# Densities of states near the Fermi level of crystals that contain carbon

For 9 crystals that contain carbon, we calculated the densities of states near the Fermi level with r2SCAN+rVV10, using VASP. The results are collected in the table below. The crystal structures had been relaxed with PBEsol before these calculations. The column for the mean atomic mass is derived from the formula rather than from the calculations.

```
crystal   structure  DOS within 0.2 eV of the Fermi level (states/eV per atom)  mean atomic mass (u)
TaNb4C5       P-6m2                                                      0.747                    61
Nb2CN          P3m1                                                      0.630                    53
CrMoCN         P3m1                                                      0.488                    43
TaWMo2C4      P-6m2                                                      0.283                    76
Ta2C      CdI2 type                                                      0.222                   125
Si6PbC           P1                                                      0.186                    48
Hf4WC5         R-3m                                                      0.174                    96
Hf4C3N         R-3m                                                      0.141                    96
SiC       NiAs type                                                      0.087                    20
```

Within this table, the mean atomic mass and the density of states near the Fermi level show no clear relation. The values of the density of states near the Fermi level span a range between SiC, at 0.087 states/eV per atom, and TaNb4C5, at 0.747 states/eV per atom.